## Defect formation energy, maximum gap near the Fermi level and outward shift of the neighbours of selenium vacancies in crystals that contain selenium

Here we turn to 6 selenium vacancies in crystals that contain selenium, whose defect formation energy, maximum gap near the Fermi level and outward shift of the neighbours were calculated with r2SCAN+rVV10. All calculations were made in VASP, and the table below sets out the results.

```
crystal      crystal structure                                      defect  defect formation energy (eV)  max. gap near the Fermi level (eV)  mean outward shift of neighbours (Å)
WSeS                    P6_3mc                Se vacancy, cell of 23 atoms                           3.0                                0.49                                  -0.1
Ge7SnSe7S                   Pm  Se vacancy (site 4 of 7), cell of 31 atoms                           1.6                                0.80                                   0.1
W2Mo2Te5Se3               P3m1  Se vacancy (site 3 of 3), cell of 35 atoms                           3.7                                0.40                                  -0.1
W2TeSe3                   P3m1  Se vacancy (site 3 of 6), cell of 35 atoms                           3.6                                0.21                                  -0.1
W4TeSe7                   P3m1  Se vacancy (site 6 of 7), cell of 35 atoms                           3.4                                0.52                                  -0.1
MoSeS                    P-6m2                Se vacancy, cell of 23 atoms                           2.9                                0.40                                   0.0
```

The highest defect formation energy in the table belongs to the Se vacancy in W2Mo2Te5Se3 (3.7 eV), the lowest to the Se vacancy in Ge7SnSe7S (1.6 eV). On the whole, the defect formation energy is lower where the outward shift of the neighbours is larger. This is a tendency, not a strict law. The 3 crystals that contain sulfur have a mean defect formation energy of 2.5 eV, the others one of 3.6 eV.

All defects considered here are neutral. Their energies refer to exchange of atoms with the pure elements.